This table gives the band gaps for 9 crystals with the wurtzite structure. The values come from calculations with HSE06+D3(BJ), done in VASP 6.6.1. All structures had first been relaxed with PBE. The mean atomic mass in the table was not calculated. It is taken from the formula.

```
crystal,band gap (eV),mean atomic mass (u)
LiCl,7.267,21
GaN,2.972,42
CuCl,2.382,49
AuI,0.715,162
CuI,2.629,95
AlN,5.409,20
AgI,2.536,117
GaAs,1.012,72
GaP,2.103,50
```

The band gap of LiCl is 7.267 eV, the largest in the table. The band gap of AuI is 0.715 eV, the smallest. As a tendency, the band gap is smaller in crystals whose mean atomic mass is higher. This does not hold for every pair.

CuI and CuCl go against this tendency. The mean atomic mass of CuI is higher, 95 u against 49 u. Yet its band gap is larger, 2.629 eV against 2.382 eV. Along GaN 2.972 eV, GaP 2.103 eV, GaAs 1.012 eV, one element is replaced by the next one down its group. Each step lowers the band gap.